## Mean nearest-neighbour distance, minimum optical phonon frequency and maximum zone-centre phonon frequency without LO shift of crystals of space group P6_3/mmc

Here we collect 11 crystals of space group P6_3/mmc. For each, the mean nearest-neighbour distance, minimum optical phonon frequency and maximum zone-centre phonon frequency without LO shift were calculated with PET-OMat-S, using UPET 0.3.1.

| crystal | mean nearest-neighbour distance (Å) | min. optical phonon at Γ (cm⁻¹) | max. phonon at Γ, no LO shift (cm⁻¹) |
|---|---|---|---|
| MnAgO2 | 2.07 | -312 | 554.1 |
| Li2MgPb | 2.86 | -67 | 344.8 |
| TaW2C2 | 2.15 | -61 | 659.6 |
| MgSn3 | 3.26 | 28 | 152.9 |
| MnInPt | 2.73 | 35 | 195.2 |
| GaAgO2 | 2.05 | 35 | 652.2 |
| ScIn3C3 | 2.29 | 44 | 596.8 |
| AlMo3C2 | 2.23 | 55 | 619.2 |
| SrRhAs | 2.74 | 58 | 244.3 |
| Nb2InC | 2.41 | 65 | 623.3 |
| CrMoN2 | 2.07 | 106 | 611.5 |

There is a general tendency for the mean nearest-neighbour distance to be smaller in crystals whose maximum zone-centre phonon frequency without LO shift is higher. An exception appears with Nb2InC and MnAgO2. The mean nearest-neighbour distance of Nb2InC is larger (2.41 Å, against 2.07 Å for MnAgO2), even though Nb2InC has the higher maximum zone-centre phonon frequency without LO shift (623.3 cm⁻¹, against 554.1 cm⁻¹). The largest mean nearest-neighbour distance in the table belongs to MgSn3 (3.26 Å). The smallest mean nearest-neighbour distance belongs to GaAgO2 (2.05 Å). When reading the phonon table, keep in mind that a negative frequency is the usual way of writing an imaginary one. An imaginary frequency indicates that the structure, in this form, is not stable.